### Calculated density of states near the Fermi level and substitution energy of point defects in crystals that contain selenium

The table below collects the density of states near the Fermi level and substitution energy for 12 point defects in crystals that contain selenium. Every value comes from a PBE calculation carried out in GPAW.

```
crystal     crystal structure                             defect  DOS within 0.4 eV of the Fermi level (states/eV per atom)  substitution energy (eV)
Ti3SeS2                 P-6m2         Mn-doped, cell of 24 atoms                                                       0.44                      2.21
Mg4P2Se                P4/mmm         Bi-doped, cell of 28 atoms                                                       0.34                      0.81
ZrSe                NiAs type         Hf-doped, cell of 36 atoms                                                       0.41                      0.48
NiAsSe                  P2_13         Te-doped, cell of 24 atoms                                                       0.50                      0.41
InCuSeS                  P3m1         Pb-doped, cell of 36 atoms                                                       0.18                      0.18
PdSe2                    Pa-3         Co-doped, cell of 24 atoms                                                       0.59                      0.01
PdTeSe                   P3m1         Br-doped, cell of 27 atoms                                                       0.45                      0.00
Cd3Se2S                 P-3m1         In-doped, cell of 24 atoms                                                       0.08                     -0.27
Ga4FeAgSe8                 C2         Br-doped, cell of 28 atoms                                                       0.28                     -0.39
AgSnSe2                  R-3m         Cl-doped, cell of 28 atoms                                                       0.29                     -0.50
TiSe2                       –  Zr-doped, sheet, cell of 36 atoms                                                       0.26                     -0.56
IrTeSe                     R3          P-doped, cell of 24 atoms                                                       0.61                     -0.62
```

There is no evident connection between the density of states near the Fermi level and the substitution energy of the crystals listed here. Of all entries, P-doped IrTeSe has the highest density of states near the Fermi level, at 0.61 states/eV per atom, while In-doped Cd3Se2S has the lowest density of states near the Fermi level, at 0.08 states/eV per atom. Defect energies in this data set are for neutral defects, with atoms exchanged with the pure elements.